**Crystals of space group Pmmn that contain oxygen: band gaps**

For this report, the band gaps of 10 crystals of space group Pmmn that contain oxygen were calculated with PBE using the unnamed code, and the results are collected in the following table. While the other values come from the calculations, the mean atomic mass is fixed by the formula of each crystal.

```
crystal,mean atomic mass (u),band gap (eV)
SiO3,19.0,0.0
AlO5,17.8,0.0
TaNbO,96.6,0.0
InCuO,64.8,0.0
Sn2PbO3,82.1,0.8
ZnO,40.7,0.9
GeSn2O3,59.7,1.6
SnBi2O5,77.1,2.3
TiO3,24.0,2.4
Al2O5,19.1,2.9
```

SiO3 and Al2O5 have nearly the same mean atomic mass (19.0 u and 19.1 u), but their band gap differs clearly, being 0.0 eV for SiO3 and 2.9 eV for Al2O5. Knowing the mean atomic mass of a crystal in this table does not give a clear indication of its band gap.